Calculated band gaps of crystals that contain gallium

For 12 crystals that contain gallium, the band gaps were calculated with PBE, using ABINIT. The results are given in the table below. Before these calculations, the structures were relaxed with PBEsol. Unlike the other columns, the mean atomic mass comes from the formula alone, not from the calculations.

```
crystal            mean atomic mass (u)  band gap (eV)
Al7GaN8 (Pmm2)                    23.17           3.24
Ga4CO4 (Cmc2_1)                   39.43           2.85
ZnAlGaO4 (R3m)                    32.30           2.05
YGa2InO6 (P-3m1)                  43.92           1.99
YGa3N4 (P3m1)                     44.26           1.64
ScAl3Ga4P8 (Fmm2)                 40.79           1.59
AlGa2Sb3 (I-4m2)                  88.62           0.41
TiGa3 (I4/mmm)                    64.26           0.00
AlGaBi2 (P3m1)                   128.67           0.00
Ga3InAsN3 (P3m1)                  55.12           0.00
GaRu (CsCl type)                  85.40           0.00
GaInAsP (R3m)                     72.61           0.00
```

The 3 crystals that contain oxygen have a mean band gap of 2.30 eV. For the others, the mean is 0.76 eV. The mean atomic mass and the band gap mostly move in opposite directions. A crystal with a higher mean atomic mass usually has a smaller band gap. Compare AlGa2Sb3 and TiGa3: the mean atomic mass is higher for AlGa2Sb3 (88.62 u as opposed to 64.26 u), yet the band gap of AlGa2Sb3 is larger, at 0.41 eV against 0.00 eV.